### Point defects in crystals that contain magnesium: maximum gap near the Fermi level and defect formation energy

For 15 point defects in crystals that contain magnesium, the maximum gap near the Fermi level and defect formation energy were calculated in VASP with PBEsol. The results are tabulated here.

| crystal | crystal structure | defect | max. gap near the Fermi level (eV) | defect formation energy (eV) |
|---|---|---|---|---|
| MgSO4 | Cmcm | O vacancy (3-fold site), cell of 35 atoms | 4.773 | 3.574 |
| MgZnAl4O8 | F-43m | Li interstitial, cell of 29 atoms | 4.278 | 3.215 |
| Mg3NF3 | Pm-3m | N vacancy, cell of 27 atoms | 3.326 | 6.008 |
| MgCN2 | R-3m | O interstitial, cell of 33 atoms | 2.871 | 0.977 |
| Mg3ZnO4 | Pm | Zn-on-Mg antisite (site 2 of 3), cell of 32 atoms | 2.322 | 2.417 |
| MgI2 | – | I vacancy, sheet, cell of 35 atoms | 2.267 | 3.434 |
| MgScGaO4 | R3m | O vacancy (next to 1 Ga and 3 Sc), cell of 27 atoms | 2.256 | 4.903 |
| MgAlInO4 | R3m | O interstitial, cell of 29 atoms | 2.138 | 1.744 |
| MgZnO2 | C2 | Mg-on-Zn antisite (site 2 of 3), cell of 36 atoms | 1.964 | −2.383 |
| MgCdTe2 | R3m | Te vacancy (next to 1 Cd and 3 Mg), cell of 27 atoms | 1.564 | 2.973 |
| MgGaInO4 | R3m | O interstitial, cell of 29 atoms | 1.508 | 1.640 |
| MgZn2O3 | P-3m1 | O vacancy (next to 6 Zn), cell of 23 atoms | 1.254 | 4.295 |
| MgZn3O4 | Pm | Zn-on-Mg antisite, cell of 32 atoms | 1.109 | 2.469 |
| MgSnO2 | P2_1/m | O vacancy (next to 3 Mg and 1 Sn), cell of 31 atoms | 0.567 | 5.274 |
| MgZnCdO3 | P3m1 | Mg-on-Zn antisite (site 2 of 2), cell of 36 atoms | 0.404 | −2.461 |

No trend links the maximum gap near the Fermi level to the defect formation energy among the listed crystals. Range of the maximum gap near the Fermi level: from 0.404 eV for the Mg-on-Zn antisite in MgZnCdO3 to 4.773 eV for the O vacancy in MgSO4.

Conventions: neutral defects, energies relative to the pure elements for exchanged atoms.